The table lists 10 crystals that contain indium with their shear modulus, mean nearest-neighbour distance and formation energy. All values were calculated with PBE in VASP 6.6.1. Not every crystal here may be possible to make. Calculations of this kind cannot tell, and some are known only on paper.

| crystal | structure | shear modulus (GPa) | mean nearest-neighbour distance (Å) | formation energy (eV/atom) |
|---|---|---|---|---|
| AlInB2N4 | P3m1 | 57.14 | 1.69 | −0.33 |
| ScGaInN3 | P2_1/m | 95.27 | 2.21 | −0.48 |
| In2CO | P3m1 | 32.49 | 2.21 | −0.08 |
| Sc4InN5 | Immm | 131.66 | 2.25 | −1.44 |
| Y2Sc2InN5 | I4/mmm | 117.69 | 2.28 | −1.33 |
| Y2ScInN4 | Cm | 95.18 | 2.32 | −1.23 |
| Al2In2AsP3 | Pmm2 | 36.36 | 2.45 | −0.39 |
| Ga2In2SbP3 | Cmm2 | 32.65 | 2.50 | −0.21 |
| AlIn2As3 | I-4m2 | 29.24 | 2.59 | −0.31 |
| InP | WC type | 21.00 | 2.81 | 0.17 |

The shear modulus ranges from 21.00 GPa for InP to 131.66 GPa for Sc4InN5. As a rule, the shear modulus is lower where the formation energy is higher. The rule does not always hold. Al2In2AsP3 and AlInB2N4 are a counterexample. With −0.33 eV/atom against −0.39 eV/atom, AlInB2N4 has the higher formation energy. But its shear modulus is higher: 57.14 GPa, against 36.36 GPa for Al2In2AsP3.